This table holds the volume per atom, formation energy and density of states near the Fermi level that I calculated for 10 crystals that contain titanium. The calculations were done with PBE in Quantum ESPRESSO 7.5. I did not calculate the mean atomic mass. It is taken from the formula of each crystal.

| crystal | structure | volume per atom (Å³) | formation energy (eV/atom) | DOS within 0.2 eV of the Fermi level (states/eV per atom) | mean atomic mass (u) |
|---|---|---|---|---|---|
| Ti4CN3 | Pm-3m | 9.71 | -1.557 | 0.37 | 30.69 |
| Zr2TiNbN4 | C2/m | 11.14 | -1.552 | 0.39 | 47.41 |
| TiVO4 | I-4m2 | 11.33 | -2.669 | 0.55 | 27.13 |
| Hf2TiCN2 | P3m1 | 11.34 | -1.492 | 0.30 | 74.15 |
| TiVMnCo | P4mm | 12.52 | -0.280 | 0.86 | 53.17 |
| HfTiN | Pmn2_1 | 14.00 | -1.244 | 0.47 | 80.12 |
| TiMoSi2 | Pmn2_1 | 14.58 | -0.518 | 0.51 | 50.00 |
| TiSiGe | C2/c | 15.14 | -0.466 | 0.37 | 49.53 |
| Ti2Al3Cu | Cm | 15.35 | -0.326 | 0.74 | 40.04 |
| TiSi | I-4m2 | 15.99 | -0.288 | 0.41 | 37.98 |

I find the largest volume per atom for TiSi (15.99 Å³) and the smallest for Ti4CN3 (9.71 Å³). On the whole, a higher formation energy goes with a larger volume per atom in this table. An exception is TiVMnCo: its formation energy (-0.280 eV/atom) is higher than that of TiSiGe (-0.466 eV/atom), yet its volume per atom (12.52 Å³) is smaller than that of TiSiGe (15.14 Å³). The 3 crystals that contain silicon have a mean volume per atom of 15.24 Å³. The others have a mean of 12.20 Å³.